For 10 crystals that contain copper, refractive index at 193 nm and minimum direct gap were calculated with PBEsol in GPAW and are tabulated below.

```
crystal             refractive index at 193 nm  minimum direct gap (eV)
AlCuO2 (P6_3/mmc)                        1.508                     2.52
YCuS2 (P-4m2)                            1.984                     1.61
CuTeCN (P6_3mc)                          1.692                     1.38
CuBSe2 (I-42d)                           2.568                     1.36
ScCuS2 (I-42d)                           1.838                     1.34
AlCuSe2 (P6_3/mmc)                       1.931                     1.13
ZrZnCu2Se4 (I-42m)                       1.964                     0.78
Cu2SiSe3 (Cc)                            2.093                     0.29
CdCu2SiTe4 (Ama2)                        1.405                     0.20
GaCuSe2 (I-42d)                          2.045                     0.15
```

Across the table, the refractive index at 193 nm gives little indication of the minimum direct gap. The mean refractive index at 193 nm is 2.120 for the 5 crystals that contain selenium and 1.685 for all others. The refractive index at 193 nm ranges from 1.405 for CdCu2SiTe4 to 2.568 for CuBSe2.